**Gap between filled and empty levels and maximum atomic spin moment in point defects in crystals that contain zinc**

Calculations with HSE06+D3(BJ) in VASP give the gap between filled and empty levels and maximum atomic spin moment of the 8 point defects in crystals that contain zinc shown in the table. Before these calculations, the structures were relaxed with r2SCAN.

| crystal | crystal structure | defect | gap between filled and empty levels (eV) | max. spin moment of an atom (μB) |
|---|---|---|---|---|
| ZnHg2TeS2 | Imm2 | Te-on-Zn antisite, cell of 30 atoms | 0.59 | 0.01 |
| ZnS | wurtzite | Al-doped, cell of 36 atoms | 0.00 | 0.02 |
| MgZnO2 | P4/mmm | Zn vacancy, cell of 31 atoms | 0.00 | 0.14 |
| Mg6ZnCdO8 | P2/m | H interstitial, cell of 33 atoms | 0.37 | 0.18 |
| Mg3ZnSi4N8 | P1 | 6.25% O | 0.78 | 0.23 |
| MgZnSe2 | P3m1 | Zn vacancy (site 3 of 3), cell of 35 atoms | 0.17 | 0.35 |
| MgZnSiO4 | Imma | Si vacancy, cell of 27 atoms | 0.00 | 0.43 |
| Mg3Zn2CdO6 | P3m1 | Mg vacancy (site 2 of 3), cell of 35 atoms | 0.09 | 0.49 |

The 4 crystals that contain oxygen have a mean gap between filled and empty levels of 0.11 eV, the others one of 0.39 eV. Here gap between filled and empty levels gives no clear indication of maximum atomic spin moment.